### Crystals that contain palladium: densities of states near the Fermi level

HSE06 calculations in VASP 6.6.1 give the densities of states near the Fermi level of the 6 crystals that contain palladium listed here. Before these calculations, all structures had been relaxed with r2SCAN. Mean atomic masses are taken from the formulas, not from the calculations.

```
crystal	structure	mean atomic mass (u)	DOS within 0.2 eV of the Fermi level (states/eV per atom)
Pd3Sn	Fm-3m	109.5	0.32
Hf3Pd5	P4/mmm	133.4	0.34
In3Pd2	P-3m1	111.5	0.25
Al3Pd5	Cmmm	76.6	0.25
Co3PdSi3Ge	R3	55.0	0.30
PdSe2	Pnnm	88.1	0.40
```

Sorting by mean atomic mass leaves the density of states near the Fermi level without any clear pattern. The mean atomic mass hardly differs between Pd3Sn (109.5 u) and In3Pd2 (111.5 u), while the density of states near the Fermi level does (0.32 states/eV per atom against 0.25 states/eV per atom).